**Calculated values of density and mean nearest-neighbour distance for crystals of space group Cm that contain sulfur**

For 12 crystals of space group Cm that contain sulfur I calculated the density and mean nearest-neighbour distance with PBE+D3(BJ), running the calculations in GPAW. The results are in the table that follows. The column for mean atomic mass needs no calculation. It follows from the formula of each crystal.

| crystal | density (g/cm³) | mean nearest-neighbour distance (Å) | mean atomic mass (u) |
|---|---|---|---|
| Hf3TaSe7S | 7.865 | 2.5861 | 108.4 |
| ZrHf2Se3S3 | 6.268 | 2.5817 | 86.8 |
| Ga4Te3S3 | 5.525 | 2.5466 | 75.8 |
| Pt3Se5S | 9.632 | 2.4863 | 112.5 |
| NbWSe2S2 | 7.266 | 2.4600 | 83.1 |
| W4Se3S5 | 8.599 | 2.4380 | 94.4 |
| Ta2PdSeS5 | 6.840 | 2.4163 | 78.6 |
| NbW2S6 | 6.863 | 2.4108 | 72.5 |
| ReMo2SeS5 | 6.556 | 2.4072 | 68.6 |
| ReMo3S8 | 5.968 | 2.3919 | 60.9 |
| NbAsS4 | 4.106 | 2.3906 | 49.3 |
| Ge2SeS3 | 3.420 | 2.2734 | 53.4 |

The largest mean nearest-neighbour distance in the table belongs to Hf3TaSe7S, at 2.5861 Å, and the smallest to Ge2SeS3, at 2.2734 Å. On the whole, the mean atomic mass is higher where the mean nearest-neighbour distance is larger, though not in every case. Ga4Te3S3 and W4Se3S5 go against this: with 2.5466 Å against 2.4380 Å, Ga4Te3S3 has the larger mean nearest-neighbour distance, while its mean atomic mass (75.8 u) is lower than that of W4Se3S5 (94.4 u).